## Summary of densities of states near the Fermi level for crystals of space group C2

For 11 crystals of space group C2, the densities of states near the Fermi level were calculated with PBE, using Quantum ESPRESSO. The results are given in the table below. Before these calculations, the structures were relaxed with PBEsol. The mean atomic mass column follows from the chemical formula and does not depend on the calculations.

| crystal | mean atomic mass (u) | DOS within 0.2 eV of the Fermi level (states/eV per atom) |
|---|---|---|
| VInAs | 80.23 | 0.6 |
| LiAg3Pt2H4 | 72.47 | 0.1 |
| TiMoSi3Ge | 50.12 | 0.4 |
| Ta2Si3Ge | 86.46 | 0.3 |
| VZnAs | 63.75 | 0.8 |
| Ti2Si3Ge | 42.10 | 0.4 |
| Zr2Si3Ge | 56.56 | 0.3 |
| LiAg3Sn2H4 | 57.20 | 0.2 |
| Hf2Si3Ge | 85.64 | 0.3 |
| Zr3Hf3O2 | 105.14 | 0.6 |
| CoNiCu | 60.39 | 1.1 |

The highest density of states near the Fermi level in the table belongs to CoNiCu (1.1 states/eV per atom), and the lowest belongs to LiAg3Pt2H4 (0.1 states/eV per atom). There is no clear connection between the mean atomic mass and the density of states near the Fermi level of these crystals.